# Calculated minimum direct gaps of crystals of three elements

Listed below are 9 crystals of three elements with their minimum direct gaps, as obtained from r2SCAN calculations in Quantum ESPRESSO. Lattice parameters and atomic positions come from an earlier relaxation with r2SCAN+D3(BJ). The mean atomic mass follows directly from the formula of each crystal and is not a result of the calculations.

```
crystal	mean atomic mass (u)	minimum direct gap (eV)
BeIBr (Ima2)	71.94	5.2
AlB7N8 (Fmm2)	13.42	4.4
Al4PN3 (P-6m2)	22.62	1.8
MgTiS3 (P4mm)	33.67	1.8
WMoS4 (P-6m2)	68.01	1.6
ZrTiI8 (C2)	115.43	1.4
B2PN (Cmm2)	16.65	1.3
ZrTiS4 (P-3m1)	44.56	0.7
B4PN3 (P-6m2)	14.53	0.1
```

Sorting the entries by minimum direct gap does not bring the mean atomic mass into any clear order.